## Lattice parameter a and lattice parameter b of crystals of space group P1 that contain phosphorus

For 7 crystals of space group P1 that contain phosphorus, the lattice parameter a and lattice parameter b below were calculated with PBE using Quantum ESPRESSO 7.5.

```
crystal      a (Å)  b (Å)
CsCrAsPTe7    7.43  7.820
Al2In4As5P    7.32  7.326
Ga6AsP4N      6.58  6.582
Al7Sb3AsP3    5.84  7.130
Al7Sb2As2P3   5.77  7.055
Al7SbAs3P3    5.70  6.975
TaNbP2        4.72  6.185
```

As a rule, the lattice parameter a is larger where the lattice parameter b is larger. Al7Sb2As2P3 and Ga6AsP4N run against the tendency. Al7Sb2As2P3 has the larger lattice parameter b, 7.055 Å against 6.582 Å, yet the smaller lattice parameter a, 5.77 Å against 6.58 Å. CsCrAsPTe7 has the largest lattice parameter a in the table (7.43 Å), TaNbP2 the smallest lattice parameter a (4.72 Å).